**Crystals with the fcc structure: calculated lattice parameter a, Poisson's ratio, elastic constant C12 and Drude plasma energy**

For 10 crystals with the fcc structure, lattice parameter a, Poisson's ratio, elastic constant C12 and Drude plasma energy were computed using r2SCAN in the unnamed code, and the results are collected below.

\begin{tabular}{lrrrr}
\hline
crystal & a (Å) & Poisson's ratio & C12 (GPa) & Drude plasma energy (eV) \\
\hline
Li & 4.381 & 0.3183 & 11.88 & 6.9 \\
Ca & 5.567 & 0.2864 & 15.71 & 4.6 \\
La & 5.276 & 0.2930 & 18.39 & 5.5 \\
Hf & 4.475 & 0.2908 & 83.68 & 6.1 \\
Ti & 4.111 & 0.3405 & 100.16 & 5.6 \\
Cu & 3.576 & 0.3418 & 143.60 & 9.3 \\
Pd & 3.907 & 0.3925 & 170.47 & 7.3 \\
Rh & 3.800 & 0.2569 & 198.96 & 10.3 \\
Tc & 3.852 & 0.3036 & 249.89 & 10.6 \\
Re & 3.894 & 0.2769 & 284.43 & 9.6 \\
\hline
\end{tabular}

At 10.6 eV, the Drude plasma energy of Tc is the highest in the set, while Ca sits at the bottom with 4.6 eV. A larger lattice parameter a tends to come with a lower Drude plasma energy in this set. Not every pair fits. Tc has 3.852 Å for the lattice parameter a and Cu has 3.576 Å, but the Drude plasma energy of Tc (10.6 eV) is higher than that of Cu (9.3 eV). Pd and Tc have nearly the same lattice parameter a (3.907 Å and 3.852 Å) but clearly different Drude plasma energies: 7.3 eV and 10.6 eV.